# Formation energy, volume per atom and density of crystals that contain arsenic

Calculation setup: PBEsol, code VASP. The table gives formation energy, volume per atom and density for 14 crystals that contain arsenic.

```
crystal         structure  formation energy (eV/atom)  volume per atom (Å³)  density (g/cm³)
In4SbAsP2              Cm                      -0.133                  28.3             5.27
Ga5BAs2N4            P3m1                      -0.286                  13.4             5.84
Al6GaSb2As5           R3m                      -0.295                  24.6             4.09
In4As3P                Cm                      -0.186                  27.5             5.40
In3Sb2As           Cmc2_1                      -0.101                  32.4             5.67
Sc2AlGa4InAs8          Pm                      -0.375                  24.8             4.65
Ga6In6SbAs2P9          Pm                      -0.239                  23.7             4.84
Al4GaAs5              R3m                      -0.410                  22.9             4.01
Li2Ga2SnAs           P3m1                      -0.277                  19.0             5.04
CaHgAs              P-62m                      -0.666                  23.6             7.41
AlGa3BiAs3           Amm2                      -0.196                  24.8             5.60
Al3Ga2In3As6P2         Pm                      -0.317                  24.0             4.65
CoNiAsP              Pmm2                      -0.421                  12.7             7.31
AlGa3Sb2As2          Cmm2                      -0.198                  25.7             5.08
```

The highest density in the table belongs to CaHgAs (7.41 g/cm³), the lowest to Al4GaAs5 (4.01 g/cm³). Knowing the density of a crystal here tells you little about its formation energy. CaHgAs and CoNiAsP have nearly the same density (7.41 g/cm³ and 7.31 g/cm³) but clearly different formation energy (-0.666 eV/atom and -0.421 eV/atom).

Whether every crystal listed can be made is not something these calculations tell you. Some are known only as calculated structures.